The following table contains calculated values of effective electron mass and band gap for 18 crystals that contain oxygen. The calculations were carried out in VASP 6.6.1 with PBEsol.

| crystal | structure | electron mass (mₑ) | band gap (eV) |
|---|---|---|---|
| YTaO4 | I4_1/a | 1.782 | 4.303 |
| Sr3Hf2SnO9 | P-3m1 | 0.377 | 4.240 |
| La3YO6 | Cm | 1.193 | 3.840 |
| Li2W2O7 | P-1 | 3.354 | 3.512 |
| Sr2ZrHfO6 | P4mm | 0.568 | 3.428 |
| NaCO2 | P2_1/c | 3.024 | 3.308 |
| KLaZrSnO6 | P-42c | 0.540 | 3.097 |
| Ba2SrSeO6 | R-3 | 0.492 | 2.663 |
| RbNbO3 | R3m | 0.997 | 2.388 |
| YZnGaO4 | R3m | 0.341 | 2.293 |
| InHO2 | Pa-3 | 0.198 | 1.672 |
| Cs2PbO3 | Cmc2_1 | 0.449 | 1.577 |
| Mg3MnO4 | C2/m | 0.339 | 1.486 |
| Rb2Ag2SiGeO6 | C2 | 0.416 | 1.425 |
| CsLaAu4O8 | I-4 | 1.435 | 1.287 |
| ScTiRuBiO6 | R3 | 3.402 | 1.065 |
| Nb2Mn2O7 | C2/m | 1.457 | 0.994 |
| Mg2HfSnO6 | P4/mmm | 0.249 | 0.796 |

Of all crystals in the table, ScTiRuBiO6 has the largest effective electron mass, 3.402 mₑ, while InHO2 has the smallest effective electron mass, 0.198 mₑ. From these values, no clear connection between effective electron mass and band gap can be drawn. Li2W2O7 and ScTiRuBiO6 have nearly the same effective electron mass, 3.354 mₑ and 3.402 mₑ, but clearly different values of band gap: 3.512 eV for Li2W2O7 and 1.065 eV for ScTiRuBiO6.